The effective electron mass, effective hole mass and mean nearest-neighbour distance reported here for 9 sheets that contain tungsten are calculated values. They were obtained with VASP, using PBE+D3(BJ).

<table>
<tr><th>crystal</th><th>form</th><th>electron mass (mₑ)</th><th>hole mass (mₑ)</th><th>mean nearest-neighbour distance (Å)</th></tr>
<tr><td>WS2</td><td>single layer</td><td>0.315</td><td>0.42</td><td>2.411</td></tr>
<tr><td>WSeS</td><td>4 layers</td><td>0.544</td><td>0.64</td><td>2.454</td></tr>
<tr><td>WSe2</td><td>2 layers</td><td>0.530</td><td>1.15</td><td>2.538</td></tr>
<tr><td>W3Se2S4</td><td>2 layers</td><td>0.645</td><td>0.95</td><td>2.436</td></tr>
<tr><td>W4Se7S</td><td>2 layers</td><td>0.665</td><td>1.14</td><td>2.493</td></tr>
<tr><td>WTeSe</td><td>3 layers</td><td>0.511</td><td>0.67</td><td>2.606</td></tr>
<tr><td>W2MoSe3S3</td><td>single layer</td><td>0.468</td><td>0.50</td><td>2.449</td></tr>
<tr><td>WMo3S8</td><td>single layer</td><td>0.470</td><td>0.54</td><td>2.403</td></tr>
<tr><td>WMo2Se2S4</td><td>single layer</td><td>0.498</td><td>0.56</td><td>2.429</td></tr>
</table>

- The mean nearest-neighbour distance is largest for WTeSe (2.606 Å) and smallest for WMo3S8 (2.403 Å).
- Where the effective hole mass is larger, the mean nearest-neighbour distance is mostly larger too.
- Counter to this tendency, the mean nearest-neighbour distance of W3Se2S4 (2.436 Å) is smaller than that of WSeS (2.454 Å), even though the effective hole mass of W3Se2S4 is larger (0.95 mₑ vs 0.64 mₑ).